**Computed density of states near the Fermi level and distance to the site's neighbours of arsenic-doped crystals that contain germanium**

The data set covers 14 arsenic-doped crystals that contain germanium. For each crystal it gives density of states near the Fermi level and distance to the site's neighbours, calculated with r2SCAN using the unnamed plane-wave code.

\begin{tabular}{lrrrr}
\hline
crystal & crystal structure & defect & DOS within 0.4 eV of the Fermi level (states/eV per atom) & mean distance to neighbours (Å) \\
\hline
SiGeSn2 & P3m1 & As-doped, cell of 32 atoms & 0.18 & 2.7082 \\
WSiGe & Pmmn & As-doped, cell of 24 atoms & 0.19 & 2.7015 \\
W2MoSi4Ge2 & Imm2 & As-doped, cell of 27 atoms & 0.16 & 2.6811 \\
W3Si5Ge & Fmm2 & As-doped, cell of 27 atoms & 0.15 & 2.6661 \\
GeSn & Imm2 & As-doped, cell of 30 atoms & 0.13 & 2.6472 \\
V3Ge & Pm-3n & As-doped, cell of 32 atoms & 1.15 & 2.6384 \\
BaPdSiGe2 & I4mm & As-doped, cell of 25 atoms & 0.34 & 2.6215 \\
Si2Ge7Sn & R3m & As-doped, cell of 30 atoms & 0.14 & 2.5219 \\
ThRu2Ge2 & I4/mmm & As-doped, cell of 25 atoms & 0.42 & 2.4699 \\
Si3Ge2C & Cm & As-doped, cell of 36 atoms & 0.09 & 2.4108 \\
Sr2Ni2SiGe & Pmm2 & As-doped, cell of 24 atoms & 0.75 & 2.3816 \\
Si3GeC2 & Cmc2\_1 & As-doped, cell of 24 atoms & 0.17 & 2.3374 \\
Cu2GeS3 & Imm2 & As-doped, cell of 30 atoms & 0.20 & 2.3294 \\
BeCu2GeSe4 & I-42m & As-doped, cell of 32 atoms & 0.23 & 2.3215 \\
\hline
\end{tabular}

No clear trend links distance to the site's neighbours and density of states near the Fermi level in these data. The distance to the site's neighbours ranges from 2.3215 Å for As-doped BeCu2GeSe4 to 2.7082 Å for As-doped SiGeSn2. As-doped GeSn and As-doped V3Ge have nearly the same distance to the site's neighbours, 2.6472 Å and 2.6384 Å. Their densities of states near the Fermi level differ clearly, at 0.13 states/eV per atom and 1.15 states/eV per atom. The 3 crystals that contain tungsten have a mean distance to the site's neighbours of 2.6829 Å. The others have a mean of 2.4898 Å.